For 6 crystals of two elements I ran HSEsol calculations in the unnamed plane-wave code. The table gives the resulting density of states near the Fermi level, mean nearest-neighbour distance and maximum zone-centre phonon frequency without LO shift.

```
crystal,structure,DOS within 0.2 eV of the Fermi level (states/eV per atom),mean nearest-neighbour distance (Å),"max. phonon at Γ, no LO shift (cm⁻¹)"
RuMo,Pmma,0.838,2.6356,211.26
V2Ga,I4/mmm,0.471,2.5255,310.63
NiMo,Pmma,0.610,2.5444,260.99
NbN,WC type,0.035,2.2053,577.94
Hf2N,CdI2 type,0.552,2.2412,529.02
V2In,I4/mmm,0.438,2.5892,329.59
```

Of all entries, RuMo has the highest density of states near the Fermi level (0.838 states/eV per atom) and NbN the lowest (0.035 states/eV per atom). The maximum zone-centre phonon frequency without LO shift and the density of states near the Fermi level tend to move in opposite directions here. Hf2N and V2Ga go against this. Hf2N has the higher maximum zone-centre phonon frequency without LO shift (529.02 cm⁻¹ against 310.63 cm⁻¹), yet its density of states near the Fermi level is higher: 0.552 states/eV per atom against 0.471 states/eV per atom.